I used SIESTA with vdW-DF-cx to calculate the Fermi velocity and density of states near the Fermi level of 11 crystals that contain platinum. The table collects the results. The crystal structures come from an earlier relaxation with PBEsol. No calculation was needed for the mean atomic mass, since the formula fixes it.

| crystal | mean Fermi velocity (×10⁵ m/s) | DOS within 0.2 eV of the Fermi level (states/eV per atom) | mean atomic mass (u) |
|---|---|---|---|
| Ni3Pt (Cu3Au type) | 2.552 | 1.6 | 92.79 |
| Zr2NiPt (Amm2) | 3.490 | 0.6 | 109.06 |
| FePt3 (Cu3Au type) | 2.993 | 1.1 | 160.27 |
| CoPt (CsCl type) | 2.268 | 1.8 | 127.01 |
| LaPt (Cmcm) | 5.539 | 0.7 | 167.00 |
| HfPt (Cmcm) | 4.375 | 0.4 | 186.79 |
| VPt3 (I4/mmm) | 3.127 | 0.9 | 159.05 |
| NiPt (CsCl type) | 3.017 | 1.6 | 126.89 |
| Fe3Pt (Cu3Au type) | 3.191 | 1.1 | 90.65 |
| FeNiPdPt (R3m) | 3.470 | 1.0 | 104.01 |
| PtW3 (Cu3Au type) | 6.372 | 0.7 | 186.65 |

The Fermi velocity and the density of states near the Fermi level tend to move in opposite directions, with some exceptions. One deviation concerns PtW3 and HfPt: with 6.372 ×10⁵ m/s against 4.375 ×10⁵ m/s, PtW3 has the higher Fermi velocity, yet its density of states near the Fermi level, 0.7 states/eV per atom, is higher than the 0.4 states/eV per atom of HfPt. Of the crystals listed, PtW3 has the highest Fermi velocity (6.372 ×10⁵ m/s) and CoPt the lowest Fermi velocity (2.268 ×10⁵ m/s).